## Crystals of two elements, computed electronic permittivity and effective electron mass

This table covers 11 crystals of two elements. The columns give electronic permittivity and effective electron mass, calculated with PBEsol in VASP 6.6.1.

```
crystal    structure  electronic relative permittivity  electron mass (mₑ)
LiBr        wurtzite                               2.8               0.394
BN       zinc blende                               4.6               0.379
Ge3N4          I-43d                               5.7               0.213
GeO2          P6_222                               2.8               0.388
CaH2            Pnma                               4.7               0.704
RbCl       CsCl type                               2.8               0.358
SiO2            Pbcn                               3.5               0.408
BeSe     zinc blende                               6.1               0.340
RbN3            R-3m                               2.2               0.968
GeSe2          I-42d                               8.2               0.542
SnO2          C222_1                               3.0               0.470
```

Sorting by electronic permittivity gives no clear order in the effective electron mass. The effective electron mass is largest for RbN3 (0.968 mₑ) and smallest for Ge3N4 (0.213 mₑ).